**Crystals that contain arsenic: formation energy, volume per atom and density**

Calculations with PBE in GPAW supply the formation energy, volume per atom and density of 6 crystals that contain arsenic, which the following table sets side by side.

| crystal | formation energy (eV/atom) | volume per atom (Å³) | density (g/cm³) |
|---|---|---|---|
| AlCoAgAs (Pm) | −0.0466 | 15.68 | 7.1 |
| AlIn3Bi2As2 (Cm) | −0.1178 | 32.54 | 6.0 |
| Ga2In2BiAs3 (P3m1) | −0.1382 | 28.95 | 5.8 |
| Ga8Sb3As5 (Cm) | −0.2556 | 26.19 | 5.1 |
| Al3SbAs2 (Cmc2_1) | −0.3644 | 25.56 | 3.8 |
| Al2Ga2AsP3 (Fmm2) | −0.4922 | 21.74 | 3.4 |

AlCoAgAs has the highest formation energy in the table, −0.0466 eV/atom, while Al2Ga2AsP3 has the lowest, −0.4922 eV/atom. Sorting by density and sorting by formation energy give one and the same order here.